This section reports the Debye temperature, elastic constant C33, maximum zone-centre phonon frequency without LO shift and bulk modulus of 10 crystals of space group I4/mmm. The values were computed at the MACE-MPA-0 level using MACE.

```
crystal    elastic Debye temperature (K)  C33 (GPa)  max. phonon at Γ, no LO shift (cm⁻¹)  bulk modulus (GPa)
Fe2Ni3Pt2                         364.37     236.31                                 250.8              194.99
TaW3Si8                           602.52     650.25                                 408.6              288.26
Au8Pt                             149.11     166.19                                 121.6              146.45
W2MoN3                            397.02     616.73                                 510.1              397.51
Zr2VN3                            599.61     398.73                                 573.7              237.53
Al2Fe                             633.97     208.36                                 421.1              140.59
Hf3CN2                            519.49     535.31                                 513.2              290.76
TiNb2CN2                          558.43     456.18                                 611.4              285.03
FeCo2Pt2                          304.04     221.12                                 213.2              210.16
LiAu8                             150.93     135.95                                 281.0              119.43
```

The maximum zone-centre phonon frequency without LO shift ranges from 121.6 cm⁻¹ for Au8Pt to 611.4 cm⁻¹ for TiNb2CN2. A higher Debye temperature usually goes together with a higher maximum zone-centre phonon frequency without LO shift in this table. The tendency does not hold for TaW3Si8 and Hf3CN2: TaW3Si8 has the higher Debye temperature, 602.52 K against 519.49 K, but a lower maximum zone-centre phonon frequency without LO shift, 408.6 cm⁻¹ against 513.2 cm⁻¹. The 3 crystals that contain platinum have a mean maximum zone-centre phonon frequency without LO shift of 195.2 cm⁻¹. For the others, the mean is 474.2 cm⁻¹.